## Calculated distance to the site's neighbours, density of states near the Fermi level and change in volume per atom of yttrium-doped crystals

This entry collects distance to the site's neighbours, density of states near the Fermi level and change in volume per atom for 15 yttrium-doped crystals. The values come from PBEsol calculations carried out in VASP 6.6.1.

| crystal | crystal structure | defect | mean distance to neighbours (Å) | DOS within 0.4 eV of the Fermi level (states/eV per atom) | change in volume (%) |
|---|---|---|---|---|---|
| LuH2 | I4/mmm | Y-doped, −2% biaxial strain in the (001) plane, cell of 24 atoms | 2.18 | 0.195 | 0.95 |
| HfNbO4 | P-4m2 | Y-doped, cell of 24 atoms | 2.24 | 0.393 | 2.31 |
| NbSi3C4 | P3m1 | Y-doped, cell of 32 atoms | 2.24 | 0.204 | 2.04 |
| HfWO4 | P4/mmm | Y-doped, cell of 24 atoms | 2.29 | 0.541 | 1.55 |
| LuCu5 | I-4m2 | Y-doped, −2% biaxial strain in the (001) plane, cell of 24 atoms | 2.89 | 0.463 | 0.51 |
| TiVSi2 | Cmmm | Y-doped, cell of 32 atoms | 3.01 | 0.716 | 6.37 |
| LaB6 | Pm-3m | Y-doped, cell of 56 atoms | 3.02 | 0.130 | −0.46 |
| ZrHf | WC type | Y-doped, −3% biaxial strain in the (0001) plane, cell of 36 atoms | 3.15 | 1.100 | 0.36 |
| SrCu4As2 | R-3m | Y-doped, cell of 28 atoms | 3.20 | 0.225 | −2.48 |
| SrPt2 | cubic Laves | Y-doped, cell of 24 atoms | 3.21 | 0.582 | −0.74 |
| Zr3Sn | Pm-3n | Y-doped, cell of 32 atoms | 3.29 | 1.232 | 0.97 |
| SrAg2Si2 | I4/mmm | Y-doped, cell of 25 atoms | 3.29 | 0.296 | −1.92 |
| LaSn3 | Cu3Au type | Y-doped, cell of 32 atoms | 3.30 | 0.558 | −0.66 |
| CaSi | Cmcm | Y-doped, cell of 32 atoms | 3.41 | 0.451 | −0.75 |
| La2InRu6Si3 | Pmm2 | Y-doped, cell of 24 atoms | 3.42 | 0.849 | −1.32 |

Crystals with a larger distance to the site's neighbours generally have a smaller change in volume per atom, though not without exception. The tendency does not hold for Y-doped TiVSi2 and Y-doped LuH2. Although Y-doped TiVSi2 has a larger distance to the site's neighbours (3.01 Å, against 2.18 Å for Y-doped LuH2), its change in volume per atom of 6.37 % is larger than the 0.95 % of Y-doped LuH2. A similar distance to the site's neighbours does not guarantee a similar change in volume per atom: Y-doped TiVSi2 and Y-doped LaB6 have a distance to the site's neighbours of 3.01 Å and 3.02 Å, but a change in volume per atom of 6.37 % and −0.46 %.